Below you'll find volume per atom and band gap for 13 crystals that contain bromine. These are calculated values. I used VASP with PBE+D3(BJ). The mean atomic mass isn't a calculated result. It follows from the formula. Calculations like these cannot show that every crystal here can be made. Some of them are only known on paper.

| crystal | structure | volume per atom (Å³) | band gap (eV) | mean atomic mass (u) |
|---|---|---|---|---|
| BeBrF | Ima2 | 21.540 | 5.24 | 35.97 |
| YBr3 | C2/m | 34.453 | 3.61 | 82.15 |
| K2SrH2Br2 | P4/mmm | 31.391 | 2.93 | 46.81 |
| HfTiBr2N2 | P2_1/m | 19.608 | 1.12 | 69.03 |
| TiPBr | P3m1 | 20.728 | 1.10 | 52.91 |
| NiIBr | R3m | 25.169 | 0.29 | 88.50 |
| InCuI3Br | Cm | 31.660 | 0.20 | 106.50 |
| WAsBr | P-3m1 | 19.629 | 0.00 | 112.89 |
| CsTlBr3 | cubic perovskite | 38.793 | 0.00 | 115.40 |
| ReMoP2Br2 | P-6m2 | 17.902 | 0.00 | 83.99 |
| Ti2As3P2Br3 | Cm | 21.877 | 0.00 | 62.22 |
| TaAsBr | P-6m2 | 20.523 | 0.00 | 111.93 |
| VBiAs2Br2 | Pmm2 | 26.563 | 0.00 | 94.93 |

Crystals with a larger band gap mostly have a lower mean atomic mass. It's a tendency, not a rule. NiIBr and Ti2As3P2Br3 go against this. NiIBr has the larger band gap of the two (0.29 eV against 0.00 eV), but its mean atomic mass is higher: 88.50 u against 62.22 u. The mean band gap is 0.00 eV for the 4 crystals that contain arsenic. For all others it is 1.61 eV.